**Calculated volume per atom and density across crystals with the zinc-blende structure that contain fluorine**

For 9 crystals with the zinc-blende structure that contain fluorine, we calculate the volume per atom and density with PBE, running the calculations in VASP, and collect the results in the table below. The formula alone fixes the mean atomic mass, so this column is not a computed result.

| crystal | volume per atom (Å³) | density (g/cm³) | mean atomic mass (u) |
|---|---|---|---|
| WF | 14.3 | 11.74 | 101.42 |
| HfF | 16.4 | 10.02 | 98.74 |
| TeF | 24.5 | 4.97 | 73.30 |
| InF | 24.5 | 4.54 | 66.91 |
| MoF | 14.6 | 6.53 | 57.47 |
| AsF | 19.7 | 3.96 | 46.96 |
| CaF | 22.2 | 2.21 | 29.54 |
| MgF | 16.0 | 2.25 | 21.65 |
| NaF | 16.8 | 2.08 | 20.99 |

Crystals with a higher mean atomic mass mostly have a higher density as well. Compare TeF with MoF. The mean atomic mass is higher for TeF, 73.30 u against 57.47 u, and still the density of TeF is lower: 4.97 g/cm³ against 6.53 g/cm³. Extra space outweighs the extra mass. Each atom of TeF takes up 24.5 Å³, each atom of MoF only 14.6 Å³, so TeF ends up less dense despite its heavier atoms, because density is mean atomic mass over volume per atom. No crystal here has a density above that of WF, 11.74 g/cm³, and none falls below that of NaF, 2.08 g/cm³.